Crystals that contain scandium, calculated mean nearest-neighbour distance and band gap

In the table below, 11 crystals that contain scandium are listed together with their mean nearest-neighbour distance and band gap, which were calculated with PBE using VASP. Unlike the other columns, the mean atomic mass was not calculated but derived from the formula.

```
crystal     structure  mean nearest-neighbour distance (Å)  band gap (eV)  mean atomic mass (u)
ScAlN2            R3m                                 1.96          2.992                  25.0
ScGaO3            R-3                                 1.99          4.212                  32.5
LuScAlBiO6         R3                                 2.04          2.675                  55.2
ScAl2GaN4        P2/m                                 2.08          1.431                  28.1
Ca2ScNbO6        I4/m                                 2.09          3.209                  31.4
ScIn2N3            Cc                                 2.14          1.255                  52.8
ScIn3N4         P-43m                                 2.14          1.032                  55.7
LaY2ScO6         P3m1                                 2.27          3.490                  45.8
Sc3CuSe2S3      P-62m                                 2.37          1.357                  50.3
Sc2Pt3Si2        Pbam                                 2.54          0.000                 104.5
Lu2ScAl9        P-3m1                                 2.92          0.000                  53.1
```

As a rule, the crystals with the larger band gap are those with the smaller mean nearest-neighbour distance. This does not hold for LaY2ScO6 and ScAl2GaN4. The band gap of LaY2ScO6 is larger (3.490 eV against 1.431 eV), but its mean nearest-neighbour distance is larger (2.27 Å against 2.08 Å). Similarly, the tendency is not reproduced in the comparison of Ca2ScNbO6 with LuScAlBiO6. Of the two, Ca2ScNbO6 has the larger band gap (3.209 eV, compared with 2.675 eV for LuScAlBiO6), while its mean nearest-neighbour distance (2.09 Å) is larger than that of LuScAlBiO6 (2.04 Å). The smallest mean nearest-neighbour distance is obtained for ScAlN2, with 1.96 Å, and the largest for Lu2ScAl9, with 2.92 Å.